The following table gives calculated minimum optical phonon frequency, degree of spin polarisation near the Fermi level and density for 6 crystals of three elements. The calculations used PBE as implemented in VASP.

```
crystal	structure	min. optical phonon at Γ (cm⁻¹)	degree of spin polarisation (%)	density (g/cm³)
FeRu2Bi	Heusler	155.78	55.1	12.1
LiNi3C	Pm-3m	136.06	22.4	6.1
CoNiSn2	P4/mmm	53.43	40.7	9.2
Fe2NiRu	P4/mmm	142.14	24.1	9.1
Zn2CoAu	P4/mmm	101.63	20.0	11.5
MgCuO2	P-6m2	201.09	9.8	4.4
```

On the whole, the density increases with the degree of spin polarisation near the Fermi level, though the trend admits exceptions. Fe2NiRu has a higher degree of spin polarisation near the Fermi level than Zn2CoAu (24.1 % against 20.0 %), yet its density is lower, at 9.1 g/cm³ against 11.5 g/cm³. FeRu2Bi shows the highest degree of spin polarisation near the Fermi level in the table (55.1 %), while MgCuO2 shows the lowest degree of spin polarisation near the Fermi level (9.8 %).